Calculated Drude plasma energy and c-axis product of resistivity and mean free path for crystals of space group P3m1

For 15 crystals of space group P3m1 the table gives Drude plasma energy and c-axis product of resistivity and mean free path. The numbers were calculated with PBEsol, run in the unnamed plane-wave code.

```
crystal   Drude plasma energy (eV)  c-axis product of resistivity and mean free path (×10⁻¹⁶ Ω m²)
HfWC                           1.6                                                          46.012
TiTaMoP3                       2.0                                                          21.573
AlWCN                          3.1                                                          26.331
Zr2MoC2N                       3.4                                                          24.388
NbVCO                          3.5                                                          22.233
ZrHfAsC                        3.6                                                          30.213
TiGa2Ag                        3.6                                                          17.759
NbW2CN2                        4.3                                                          15.672
HfNbSi                         4.4                                                          18.642
HfRuN                          4.6                                                           6.269
TiCuAg2                        4.9                                                          33.825
CuPd2Sb                        5.2                                                          18.995
AgPt2Ru                        5.4                                                          11.256
AlCuAg2                        7.2                                                          12.261
GaAuPdSn                       7.2                                                          10.736
```

Crystals with a larger c-axis product of resistivity and mean free path tend to have a lower Drude plasma energy, though not in every case. Take TiCuAg2 and TiTaMoP3: the c-axis product of resistivity and mean free path is larger for TiCuAg2 (33.825 ×10⁻¹⁶ Ω m² against 21.573 ×10⁻¹⁶ Ω m²), but the Drude plasma energy is higher (4.9 eV against 2.0 eV). Compare CuPd2Sb with NbW2CN2 as well. The c-axis product of resistivity and mean free path is larger for CuPd2Sb, 18.995 ×10⁻¹⁶ Ω m² against 15.672 ×10⁻¹⁶ Ω m², yet the Drude plasma energy of CuPd2Sb is higher: 5.2 eV against 4.3 eV for NbW2CN2. The c-axis product of resistivity and mean free path spans from HfRuN, at 6.269 ×10⁻¹⁶ Ω m², to HfWC, at 46.012 ×10⁻¹⁶ Ω m². The mean c-axis product of resistivity and mean free path is 27.475 ×10⁻¹⁶ Ω m² for the 6 crystals that contain carbon and 16.813 ×10⁻¹⁶ Ω m² for all the others.